We calculated density and band gap for 11 crystals that contain rubidium with r2SCAN in VASP 6.6.1, and the results are collected in the table below.

```
crystal,structure,density (g/cm³),band gap (eV)
RbNaH2,P4/mmm,2.1,2.5
RbK2Cl3,Immm,2.3,5.7
Rb2K2Br2O,I4/mmm,3.0,1.3
Rb2Li2SeS,P4mm,3.3,3.2
RbYTeO,Pmm2,3.9,0.5
CsRbSnI5Cl,Imm2,4.3,0.6
Rb2HfI6,Fm-3m,4.7,2.4
RbNiF3,cubic perovskite,5.0,3.1
RbCo2As2,I4/mmm,5.8,0.0
RbHgH3,cubic perovskite,6.7,0.0
RbAl6Au4,P-6m2,8.4,0.0
```

Sorting by band gap mostly sorts by density in reverse: crystals with a larger band gap generally show a lower density. RbNiF3 and Rb2K2Br2O are a case where it does not hold. RbNiF3 has 3.1 eV for band gap and Rb2K2Br2O has 1.3 eV, yet the density of RbNiF3 is higher, at 5.0 g/cm³ against 3.0 g/cm³.